## Computed density, density of states near the Fermi level and formation energy for a set of crystals of two elements

The table below lists the density, density of states near the Fermi level and formation energy of 7 crystals of two elements, as calculated with r2SCAN in the unnamed code. Unlike the other columns, the mean atomic mass is obtained directly from the composition.

| crystal | structure | mean atomic mass (u) | density (g/cm³) | DOS within 0.2 eV of the Fermi level (states/eV per atom) | formation energy (eV/atom) |
|---|---|---|---|---|---|
| PtGe | Pnma | 133.86 | 13.534 | 0.24 | -0.47 |
| V7Fe | I4/mmm | 51.55 | 6.744 | 1.07 | -0.04 |
| Ag2F3 | R-3c | 54.55 | 5.961 | 1.09 | -1.20 |
| Ag2I3 | R-3c | 119.29 | 6.138 | 1.08 | -0.33 |
| Cu4Mo | I4/m | 70.03 | 9.382 | 0.79 | 0.32 |
| TiAl2 | Cmmm | 33.94 | 3.587 | 0.40 | -0.48 |
| In3Au2 | P-3m1 | 147.68 | 10.551 | 0.36 | -0.23 |

Of the crystals listed, PtGe has the highest density, 13.534 g/cm³, and TiAl2 has the lowest density, 3.587 g/cm³. A broad positive relation between mean atomic mass and density is observed: a higher mean atomic mass mostly goes with a higher density. A counterexample is Ag2F3, whose mean atomic mass (54.55 u) is higher than that of V7Fe (51.55 u) but whose density (5.961 g/cm³) is lower than the value for V7Fe (6.744 g/cm³). The volume per atom is 15.2 Å³ for Ag2F3 and 12.7 Å³ for V7Fe. This difference accounts for the lower density of Ag2F3, even though its atoms are heavier.